The values in this table come from rev-vdW-DF2 calculations in CP2K and cover the mean nearest-neighbour distance and density of 10 crystals of the CsCl type. Unlike the other columns, the mean atomic mass requires no calculation beyond the formula.

```
crystal	mean nearest-neighbour distance (Å)	mean atomic mass (u)	density (g/cm³)
HfOs	2.800	184.36	18.122
TaW	2.794	182.39	18.041
TiOs	2.669	119.05	13.509
ScPt	2.843	120.02	11.270
CdPd	2.830	109.41	10.418
RuSi	2.547	64.58	8.434
CaHg	3.265	120.33	7.455
ScCd	3.048	78.68	5.991
ScAl	2.916	35.97	3.129
MgSc	3.115	34.63	2.470
```

The mean nearest-neighbour distance ranges from 2.547 Å for RuSi to 3.265 Å for CaHg. Where the mean nearest-neighbour distance is larger, the density is mostly lower. The tendency does not hold between HfOs and RuSi: the mean nearest-neighbour distance is 2.800 Å for HfOs and 2.547 Å for RuSi, but the density is 18.122 g/cm³ for HfOs and 8.434 g/cm³ for RuSi, so HfOs has the higher density. A further exception is CaHg. Compared with ScAl, it shows a larger mean nearest-neighbour distance (3.265 Å versus 2.916 Å) but a density that is higher (7.455 g/cm³ versus 3.129 g/cm³).